The table lists volume per atom, transverse speed of sound and Poisson's ratio for 13 crystals of space group Immm that contain silicon. All values were calculated with MACE-MPA-0 in MACE 0.3.16.

<table>
<tr><th>crystal</th><th>volume per atom (Å³)</th><th>transverse speed of sound (km/s)</th><th>Poisson's ratio</th></tr>
<tr><td>CoPd2Si6</td><td>15.1</td><td>1.88</td><td>0.4364</td></tr>
<tr><td>Ir3SiO8</td><td>10.4</td><td>2.64</td><td>0.3775</td></tr>
<tr><td>TiTaSi2</td><td>15.1</td><td>2.89</td><td>0.3247</td></tr>
<tr><td>Hf2AlSi2</td><td>16.5</td><td>3.13</td><td>0.2490</td></tr>
<tr><td>Nb2PtSi2</td><td>15.2</td><td>3.22</td><td>0.3259</td></tr>
<tr><td>Co3Ni2Si10</td><td>13.1</td><td>3.69</td><td>0.3426</td></tr>
<tr><td>La3Si2N3O4</td><td>12.1</td><td>3.82</td><td>0.2599</td></tr>
<tr><td>Nb2CuSi2</td><td>14.3</td><td>3.85</td><td>0.2917</td></tr>
<tr><td>Zr2AlSi2</td><td>17.0</td><td>4.05</td><td>0.2393</td></tr>
<tr><td>Nb2NiSi2</td><td>14.2</td><td>4.28</td><td>0.2521</td></tr>
<tr><td>SiGe2SnO8</td><td>10.0</td><td>4.45</td><td>0.2666</td></tr>
<tr><td>VW2Si6</td><td>13.3</td><td>4.53</td><td>0.2410</td></tr>
<tr><td>Si2GeSnO8</td><td>9.6</td><td>5.05</td><td>0.2519</td></tr>
</table>

There is a tendency here. Crystals with a higher Poisson's ratio usually have a lower transverse speed of sound. An example that breaks the trend is Nb2CuSi2, whose Poisson's ratio of 0.2917 is higher than the 0.2490 of Hf2AlSi2, but whose transverse speed of sound of 3.85 km/s is higher than the 3.13 km/s of Hf2AlSi2.